Fermi velocity, mean nearest-neighbour distance and product of resistivity and mean free path in crystals of space group P3m1 that contain silver

I calculated the Fermi velocity, mean nearest-neighbour distance and product of resistivity and mean free path of 18 crystals of space group P3m1 that contain silver with PBEsol in the unnamed code, and the table below lists the results. Unlike the other columns, the mean atomic mass needs no calculation, since the formula fixes it.

```
crystal   mean Fermi velocity (×10⁵ m/s)  mean nearest-neighbour distance (Å)  resistivity × mean free path (×10⁻¹⁶ Ω m²)  mean atomic mass (u)
Ti2AlAg                             2.63                                 2.76                                        23.0                    58
TiIn2Ag                             2.67                                 2.91                                        20.9                    96
Ti2CuAg                             2.04                                 2.68                                        19.2                    67
InAgAuPd                            8.67                                 2.69                                        12.8                   132
InAgAuSb                            9.65                                 2.79                                        12.8                   135
TiCuAg2                             4.49                                 2.71                                        11.9                    82
InAgAuSn                           10.58                                 2.80                                        11.4                   135
TiAl2Ag                             2.38                                 2.79                                        11.3                    52
CuAg2Ru                             4.01                                 2.65                                         8.4                    95
AgRh                                3.39                                 2.68                                         8.2                   105
GaCuAg                              9.78                                 2.60                                         8.0                    80
TiAgIrRu                            2.54                                 2.68                                         7.9                   112
Cu2AgIr                             4.91                                 2.57                                         7.7                   107
AgIrRuMo                            4.75                                 2.67                                         7.6                   124
AgPt2Ru                             3.25                                 2.69                                         7.5                   150
CuAgIrRu                            4.73                                 2.63                                         7.3                   116
Cu2AgRu                             4.20                                 2.57                                         7.0                    84
AgRhIr2                             4.59                                 2.68                                         5.9                   149
```

As a rule, a larger product of resistivity and mean free path goes with a larger mean nearest-neighbour distance in this table. An exception I find is CuAg2Ru, whose product of resistivity and mean free path (8.4 ×10⁻¹⁶ Ω m²) is larger than that of AgPt2Ru (7.5 ×10⁻¹⁶ Ω m²) while its mean nearest-neighbour distance (2.65 Å) is smaller than that of AgPt2Ru (2.69 Å).

A further exception appears when I compare GaCuAg with AgRhIr2. GaCuAg has the larger product of resistivity and mean free path of the two, 8.0 ×10⁻¹⁶ Ω m² against 5.9 ×10⁻¹⁶ Ω m², yet the mean nearest-neighbour distance of GaCuAg is smaller, with 2.60 Å against 2.68 Å for AgRhIr2. The 6 crystals that contain titanium have a mean product of resistivity and mean free path of 15.7 ×10⁻¹⁶ Ω m², the others one of 8.7 ×10⁻¹⁶ Ω m².